# Lattice parameter a, density and formation energy of crystals of space group I-42m that contain selenium

The table below lists the lattice parameter a, density and formation energy of 10 crystals of space group I-42m that contain selenium, all calculated with PET-MAD-S 1.6 in UPET 0.3.1.

```
crystal      a (Å)  density (g/cm³)  formation energy (eV/atom)
TiAg4Se4    6.1791              5.9                     -0.4868
Cu2AgSbSe4  5.8489              5.8                     -0.2017
CdCu2SnSe4  5.8580              5.7                     -0.4547
Cu2ZnSnSe4  5.6866              5.6                     -0.4785
Cu2AgAsSe4  5.8160              5.7                     -0.1713
Ag2HgSnSe4  6.0199              6.3                     -0.2883
Cu3AsSe4    5.5671              5.6                     -0.1976
Ag3AsSe4    6.0406              5.7                     -0.1009
Li2MgGeSe4  5.7273              3.7                     -1.0550
In2CdSe4    5.8254              5.4                     -0.7338
```

As a rule of thumb, a larger lattice parameter a goes with a higher density in this table, with some exceptions. Ag3AsSe4 and Cu2AgSbSe4 go against the tendency. Although the lattice parameter a of Ag3AsSe4 is larger (6.0406 Å versus 5.8489 Å), its density is lower than that of Cu2AgSbSe4 (5.7 g/cm³ versus 5.8 g/cm³). Of all the crystals in the table, TiAg4Se4 has the largest lattice parameter a, 6.1791 Å, and Cu3AsSe4 the smallest, 5.5671 Å. Whether all of these crystals can be made is not something these calculations reveal. Some exist only on paper.